# Crystals of space group P3m1 that contain nitrogen: calculated volume per atom, formation energy and density

The volume per atom, formation energy and density shown here for 14 crystals of space group P3m1 that contain nitrogen were not measured but calculated, with PBEsol as implemented in VASP.

```
crystal	volume per atom (Å³)	formation energy (eV/atom)	density (g/cm³)
Al6SbN5	12.84	-1.1653	3.81
Al5InAs3N3	16.29	-0.4706	4.39
Al5InSbN5	13.37	-0.9272	4.57
Al4In4AsN7	14.21	-0.5016	5.41
AlGa3SbN3	14.77	-0.3730	5.62
Ga3InN4	12.35	-0.4193	6.39
In4AsN3	18.10	0.0736	6.61
Sc2Ga3BiN6	11.11	-0.5772	7.37
ScAlBiN3	11.89	-0.7233	7.52
TaNb3N4	12.84	-0.9230	8.33
HfNb5CN5	10.73	-1.2590	9.35
Ta2Nb2C3N	10.83	-0.7626	11.45
HfTaVN3	10.12	-1.3915	12.37
CrW7N8	9.78	-0.4454	15.39
```

The volume per atom was largest for In4AsN3, at 18.10 Å³, and smallest for CrW7N8, at 9.78 Å³. The volume per atom and the density tended to move in opposite directions: where the volume per atom was larger, the density was usually lower. An exception to this tendency was In4AsN3: its volume per atom was larger than that of Al6SbN5 (18.10 Å³ against 12.84 Å³), yet its density was higher (6.61 g/cm³ against 3.81 g/cm³). In4AsN3 was denser than Al6SbN5 even though its atoms occupied more volume. The explanation was the mean atomic mass, which was 72.03 u for In4AsN3 compared with 29.47 u for Al6SbN5. Separating the 3 crystals that contain arsenic from the others gave a mean volume per atom of 16.20 Å³ for the former and 11.88 Å³ for the latter.